The Debye temperature and refractive index given here for 6 crystals of space group Pm that contain sulfur were obtained by calculation, with PBEsol as the method and the unnamed code as the code. Unlike the other columns, the mean atomic mass comes from the formula of each crystal rather than from the calculations.

| crystal | elastic Debye temperature (K) | mean atomic mass (u) | long-wavelength refractive index |
|---|---|---|---|
| Li4Cd2GeSnS8 | 257 | 44 | 2.3 |
| In4SeS3 | 218 | 79 | 3.4 |
| Y2Au2SO3 | 221 | 81 | 2.5 |
| Mg8TeSeS6 | 291 | 37 | 2.1 |
| Mg4TeS3 | 275 | 40 | 2.2 |
| MgZnCd2S4 | 263 | 55 | 2.4 |

As a broad tendency, the crystals with a higher Debye temperature are the ones with a lower refractive index, though not in every case. One exception is MgZnCd2S4 compared with Li4Cd2GeSnS8. Although the Debye temperature of MgZnCd2S4 is higher, at 263 K against 257 K, its refractive index of 2.4 is higher than the 2.3 of Li4Cd2GeSnS8. Among all entries, In4SeS3 shows the highest refractive index and Mg8TeSeS6 the lowest refractive index, with values of 3.4 and 2.1 respectively. Some of these crystals exist only on paper, and calculations like these cannot show whether all of them can be made.